## Table of density, mean nearest-neighbour distance and minimum direct gap for crystals that contain hydrogen

Calculated values only: density, mean nearest-neighbour distance and minimum direct gap of 11 crystals that contain hydrogen, obtained with CP2K at the PBE+D3(BJ) level. Mean atomic mass follows from the chemical formula alone and is given for comparison.

| crystal | structure | mean atomic mass (u) | density (g/cm³) | mean nearest-neighbour distance (Å) | minimum direct gap (eV) |
|---|---|---|---|---|---|
| CsH | rock salt | 67 | 3.47 | 3.177 | 2.29 |
| NaMgHI2 | P2/m | 60 | 3.92 | 2.640 | 2.96 |
| BaCaH4 | Pmn2_1 | 30 | 3.36 | 2.395 | 3.18 |
| NaH | rock salt | 12 | 1.51 | 2.361 | 4.79 |
| LiAlH4 | I4_1/a | 6 | 1.28 | 1.698 | 3.97 |
| CsAsH2O4 | P2_1 | 34 | 3.44 | 1.500 | 3.89 |
| LiAlH2CO5 | Imma | 13 | 2.31 | 1.323 | 5.13 |
| AgBiH4O4 | P2/m | 38 | 5.60 | 1.274 | 0.85 |
| MgB2H8 | P-3m1 | 5 | 0.90 | 1.273 | 4.63 |
| CaH2O2 | P-3m1 | 15 | 2.31 | 1.256 | 4.25 |
| H3OF | Pnma | 8 | 1.55 | 1.121 | 6.82 |

In general, the mean atomic mass falls as the minimum direct gap rises, with a few departures. LiAlH2CO5 and LiAlH4 go against this: LiAlH2CO5 has the larger minimum direct gap (5.13 eV against 3.97 eV), yet its mean atomic mass is higher, 13 u against 6 u. The minimum direct gap ranges from 0.85 eV for AgBiH4O4 to 6.82 eV for H3OF.